Here are 14 point defects in crystals that contain zinc. For each one the table gives the outward shift of the neighbours, maximum shift of a host atom and defect formation energy. These are calculated values, from SevenNet-l3i5+D3(BJ) runs in SevenNet.

```
crystal      crystal structure                                                     defect  mean outward shift of neighbours (Å)  max. shift of a host atom (Å)  defect formation energy (eV)
Zn3CdSn2O8                Imm2                        Cd-on-Sn antisite, cell of 28 atoms                                 0.160                          0.236                          4.81
Mg3Zn2CdSe6               P3m1          Mg-on-Zn antisite (site 2 of 2), cell of 36 atoms                                 0.081                          0.093                         −1.18
ZnH2O2                       –                         H vacancy, sheet, cell of 34 atoms                                 0.062                          0.110                          2.67
Mg3ZnS3O                  Amm2                        Mg-on-Zn antisite, cell of 32 atoms                                 0.053                          0.078                         −1.12
ScZnInO4                   R3m                        Sc-on-Zn antisite, cell of 28 atoms                                −0.007                          0.235                         −4.25
Rb2CaZnF6               P4/mmm                 F vacancy (next to 1 Zn), cell of 29 atoms                                −0.009                          0.180                          4.92
Mg2ZnCdO4                 Pmm2                  O vacancy (site 2 of 4), cell of 31 atoms                                −0.017                          0.338                          5.20
MgZnO2                    P3m1          Mg-on-Zn antisite (site 2 of 4), cell of 48 atoms                                −0.018                          0.023                         −2.52
ZnN2O6                    Pa-3                                O vacancy, cell of 35 atoms                                −0.070                          0.240                          1.31
Zn2Al3GaO8                R-3m  O vacancy (next to 2 Al, 1 Ga and 1 Zn), cell of 27 atoms                                −0.150                          0.498                          5.92
ZnGa2O4                 spinel                                O vacancy, cell of 27 atoms                                −0.172                          0.548                          5.40
ZnO                zinc blende                                O vacancy, cell of 31 atoms                                −0.225                          0.225                          1.16
Zn4Hg2SeS5                 R3m                 Zn vacancy (site 1 of 4), cell of 35 atoms                                −0.290                          0.327                          2.53
Zn6Te3Se2S                  Pm                 Zn vacancy (site 3 of 6), cell of 23 atoms                                −0.300                          0.346                          1.73
```

The largest maximum shift of a host atom belongs to the O vacancy in ZnGa2O4, with 0.548 Å. The smallest maximum shift of a host atom belongs to the Mg-on-Zn antisite in MgZnO2, with 0.023 Å. Crystals with a higher defect formation energy tend to have a larger maximum shift of a host atom as well. The rule is not strict. Compare the F vacancy in Rb2CaZnF6 and the O vacancy in ZnN2O6. The F vacancy in Rb2CaZnF6 has the higher defect formation energy, 4.92 eV against 1.31 eV. But its maximum shift of a host atom, 0.180 Å, is smaller than the 0.240 Å of the O vacancy in ZnN2O6. The same happens with the Cd-on-Sn antisite in Zn3CdSn2O8 and the Zn vacancy in Zn6Te3Se2S. Of the two, the Cd-on-Sn antisite in Zn3CdSn2O8 has the higher defect formation energy: 4.81 eV as against 1.73 eV. But the maximum shift of a host atom of the Cd-on-Sn antisite in Zn3CdSn2O8 is smaller than that of the Zn vacancy in Zn6Te3Se2S, at 0.236 Å as against 0.346 Å. For the 4 crystals that contain magnesium, the maximum shift of a host atom averages 0.133 Å. For all the others it averages 0.294 Å.

These are neutral defects. The pure elements serve as the source and sink of atoms for their energies.